## Crystals of space group P2_1 that contain bismuth and their lattice parameter b, lattice parameter a, longitudinal speed of sound and Poisson's ratio

This table lists lattice parameter b, lattice parameter a, longitudinal speed of sound and Poisson's ratio for 7 crystals of space group P2_1 that contain bismuth, all calculated with PET-OMat-S in UPET.

```
crystal     b (Å)  a (Å)  longitudinal speed of sound (km/s)  Poisson's ratio
GaRu2Bi    5.1928   5.14                                 4.0            0.365
Pt2BiP3    6.0426   6.03                                 4.7            0.282
Pt2Bi3P    6.5469   6.57                                 3.2            0.370
NaBiP2Se6  7.5615   7.06                                 2.4            0.276
RbBiP2Se6  7.6711   7.12                                 2.1            0.316
AgBiP2Se6  7.7270   7.19                                 2.1            0.294
CsBiP2Se6  7.7489   7.23                                 1.9            0.330
```

The range of lattice parameter a runs from 5.14 Å for GaRu2Bi up to 7.23 Å for CsBiP2Se6. Every crystal sits in the same place whether you sort by lattice parameter b or by lattice parameter a. Averaged over the 4 crystals that contain selenium, lattice parameter a comes to 7.15 Å. For all the others it's 5.91 Å.